Listed below are 19 sheets that contain zirconium with their mean nearest-neighbour distance, energy above the bulk and minimum direct gap, all calculated with PBE+D3(BJ) using VASP.

<table>
<tr><th>crystal</th><th>form</th><th>mean nearest-neighbour distance (Å)</th><th>energy above the bulk (J/m²)</th><th>minimum direct gap (eV)</th></tr>
<tr><td>ZrTiS6</td><td>single layer</td><td>2.29</td><td>0.43</td><td>0.605</td></tr>
<tr><td>ZrSnN2Cl2</td><td>single layer</td><td>2.32</td><td>0.26</td><td>1.624</td></tr>
<tr><td>ZrNCl</td><td>3 layers</td><td>2.34</td><td>0.29</td><td>2.140</td></tr>
<tr><td>ZrTiSeS5</td><td>2 layers</td><td>2.34</td><td>0.43</td><td>0.323</td></tr>
<tr><td>ZrTiI2N2</td><td>single layer</td><td>2.34</td><td>0.30</td><td>0.532</td></tr>
<tr><td>Zr2HfTiS8</td><td>single layer</td><td>2.43</td><td>0.38</td><td>1.132</td></tr>
<tr><td>ZrPtSe2S2</td><td>4 layers</td><td>2.48</td><td>0.52</td><td>0.370</td></tr>
<tr><td>Zr2TiSe3S3</td><td>single layer</td><td>2.51</td><td>0.45</td><td>0.678</td></tr>
<tr><td>ZrHf4S10</td><td>2 layers</td><td>2.54</td><td>0.42</td><td>1.114</td></tr>
<tr><td>ZrHf3S8</td><td>2 layers</td><td>2.54</td><td>0.42</td><td>1.065</td></tr>
<tr><td>ZrHfS4</td><td>3 layers</td><td>2.54</td><td>0.42</td><td>1.009</td></tr>
<tr><td>ZrSnS4</td><td>single layer</td><td>2.56</td><td>0.36</td><td>0.921</td></tr>
<tr><td>ZrSe3</td><td>single layer</td><td>2.56</td><td>0.43</td><td>0.501</td></tr>
<tr><td>ZrPCl</td><td>2 layers</td><td>2.58</td><td>0.39</td><td>1.371</td></tr>
<tr><td>ZrPtTe2Se2</td><td>single layer</td><td>2.62</td><td>0.58</td><td>0.564</td></tr>
<tr><td>ZrHf4Se10</td><td>2 layers</td><td>2.67</td><td>0.45</td><td>0.893</td></tr>
<tr><td>ZrHfSe4</td><td>3 layers</td><td>2.67</td><td>0.46</td><td>0.268</td></tr>
<tr><td>ZrHf3Se8</td><td>single layer</td><td>2.67</td><td>0.44</td><td>0.462</td></tr>
<tr><td>ZrPI</td><td>2 layers</td><td>2.70</td><td>0.57</td><td>0.808</td></tr>
</table>

ZrNCl has the largest minimum direct gap in the set, 2.140 eV, while ZrHfSe4 has the smallest minimum direct gap, 0.268 eV. Crystals with a larger minimum direct gap tend to have a lower energy above the bulk. ZrPI has a larger minimum direct gap than ZrTiSeS5, 0.808 eV against 0.323 eV. Its energy above the bulk is nevertheless higher, 0.57 J/m² against 0.43 J/m². Crystals that contain chlorine, 3 in number, have a mean minimum direct gap of 1.712 eV, while the rest average 0.703 eV.